We consider 7 crystals that contain gallium. Their maximum zone-centre phonon frequency without LO shift, elastic constant C13 and elastic constant C44 were calculated with SIESTA 5.4.2 at the PBEsol+D3 level and are listed below.

| crystal | max. phonon at Γ, no LO shift (cm⁻¹) | C13 (GPa) | C44 (GPa) |
|---|---|---|---|
| GaIn3Te4 (P3m1) | 249 | 12 | 10 |
| GaIn3Se4 (P3m1) | 269 | 18 | 13 |
| Ga2TeSe (P3m1) | 300 | 13 | 12 |
| Ga2TeSe (R3m) | 303 | 17 | 12 |
| Ga2TeSe (P-6m2) | 305 | 18 | 13 |
| MgGaInSe4 (R3m) | 322 | 36 | 5 |
| AlGaIn2O6 (P-6m2) | 735 | 131 | 100 |

- Of the crystals listed, AlGaIn2O6 has the highest elastic constant C13, 131 GPa, and GaIn3Te4 the lowest, 12 GPa.
- In general, a higher maximum zone-centre phonon frequency without LO shift goes together with a higher elastic constant C13.
- Compare Ga2TeSe (R3m) with GaIn3Se4. The maximum zone-centre phonon frequency without LO shift is higher for Ga2TeSe (R3m) (303 cm⁻¹, against 269 cm⁻¹), while the elastic constant C13 of Ga2TeSe (R3m) is lower (17 GPa, against 18 GPa).
- For the 4 crystals that contain tellurium, the elastic constant C13 averages 15 GPa, against 62 GPa for the other crystals.